# A look at the distance to the site's neighbours and change in volume per atom of point defects in crystals that contain silicon

For this comparison I took 10 point defects in crystals that contain silicon and calculated their distance to the site's neighbours and change in volume per atom with SevenNet-0, using SevenNet 0.13.0.

```
crystal	crystal structure	defect	mean distance to neighbours (Å)	change in volume (%)
SiGeO4	C222_1	F-doped, cell of 24 atoms	2.100	6.99
PtSi	Pnma	12.5% Zr	2.866	3.50
Ti2WMoSi4	Pmm2	6.25% Sb	2.932	2.31
HfSiGeSnO8	Imm2	Bi-doped, cell of 48 atoms	2.227	1.82
Ni2SiO4	spinel	F-doped, cell of 28 atoms	1.700	1.70
Ti3TaSi8	Amm2	4.17% Sb	2.734	1.67
Si	Ia-3	3.12% As	2.452	0.89
SiO2	P3_221	N-doped, cell of 27 atoms	1.693	0.78
HfCoNiSi2	C2/m	Ge-doped, cell of 30 atoms	2.327	0.77
MoSiGe	I4mm	Mn-doped, cell of 27 atoms	2.611	-0.93
```

There is no obvious pattern connecting the distance to the site's neighbours with the change in volume per atom in this set. Of all the crystals in the table, F-doped SiGeO4 has the largest change in volume per atom, 6.99 %. The smallest change in volume per atom, -0.93 %, belongs to Mn-doped MoSiGe.